**Density and formation energy of crystals of space group R3m that contain arsenic**

This record gives calculated density and formation energy for 17 crystals of space group R3m that contain arsenic. The calculations were run in the unnamed plane-wave code with r2SCAN. The mean atomic mass was not a result of the calculations. It followed from the chemical formula.

```
crystal      density (g/cm³)  formation energy (eV/atom)  mean atomic mass (u)
Al5SbAs3P               3.60                     −0.5437                 51.24
CaAl4As4Se              3.53                     −0.8305                 52.67
Al4CoAs4Se              3.99                     −0.5516                 54.55
Ga5As2P2N               4.92                     −0.3247                 57.44
Al3InBAs5               4.35                     −0.3005                 58.12
AlGa4As4N               5.11                     −0.3694                 61.96
Al2In2BAs5              4.77                     −0.2303                 66.90
Al7Sb6As                4.14                     −0.3022                 71.03
AlGa2InAs4              4.99                     −0.4600                 72.62
Al2In2SbAs5             4.75                     −0.2670                 78.00
CuGeAsTe                5.73                     −0.0553                 84.67
GaIn6As7                5.50                     −0.3868                 91.65
Ga7Sb6As                5.49                     −0.2483                 92.40
AlGaBiAs                5.77                     −0.1711                 95.15
AlIn4Sb3As2             5.31                     −0.2812                100.14
Ga2In2Sb3As             5.51                     −0.2193                101.16
In2SbAs                 5.56                     −0.2920                106.58
```

The upper end of the density range was 5.77 g/cm³, for AlGaBiAs. The lower end was 3.53 g/cm³, for CaAl4As4Se. A higher mean atomic mass mostly went together with a higher density. Against the tendency, Al7Sb6As shows a higher mean atomic mass than Ga5As2P2N (71.03 u vs. 57.44 u), while its density is lower (4.14 g/cm³ vs. 4.92 g/cm³). The density ranking was explained by volume. Al7Sb6As had heavier atoms than Ga5As2P2N but each occupied more space (28.5 Å³ against 19.4 Å³), and density is mean atomic mass over volume per atom. The tendency likewise did not hold for Al2In2SbAs5 and AlGa4As4N. The mean atomic mass of Al2In2SbAs5 was higher at 78.00 u, compared with 61.96 u for AlGa4As4N, while its density was lower, at 4.75 g/cm³ compared with 5.11 g/cm³. Al2In2SbAs5 was the less dense of the two even though its atoms were heavier. Each atom took up more room, 27.3 Å³ against 20.2 Å³ for AlGa4As4N, and since density is mean atomic mass over volume per atom, this accounted for the difference. The mean density was 4.57 g/cm³ among the 11 crystals that contain aluminium and 5.45 g/cm³ among the rest.